Calculated density of states near the Fermi level, formation energy and mean nearest-neighbour distance of crystals of three elements

Table contents: density of states near the Fermi level, formation energy and mean nearest-neighbour distance of 10 crystals of three elements, from r2SCAN calculations performed with the unnamed plane-wave code.

```
crystal           structure  DOS within 0.2 eV of the Fermi level (states/eV per atom)  formation energy (eV/atom)  mean nearest-neighbour distance (Å)
Ti3C2N                P-3m1                                                       0.22                      -1.382                               2.1334
Ta6CN2                P-31m                                                       0.30                      -0.917                               2.1594
Ta3W2N5               P-6m2                                                       0.35                      -0.842                               2.2077
Hf2SiC                 Pmmn                                                       0.21                      -0.729                               2.3462
Al3CoRu2               Cmmm                                                       0.66                      -0.659                               2.5177
CaNiH3     cubic perovskite                                                       0.16                      -0.519                               1.8942
NiPtGe2              Pmc2_1                                                       0.29                      -0.367                               2.3975
Ti3Ni2Mo             P4/mmm                                                       1.07                      -0.285                               2.6197
Au3Pd3Sn2              R-3m                                                       0.35                      -0.238                               2.7538
CuPt4Ir                I422                                                       1.12                       0.253                               2.5627
```

In most cases the formation energy is higher where the mean nearest-neighbour distance is larger. Compared with CaNiH3, Ta3W2N5 has a larger mean nearest-neighbour distance (2.2077 Å against 1.8942 Å), while its formation energy is lower (-0.842 eV/atom against -0.519 eV/atom).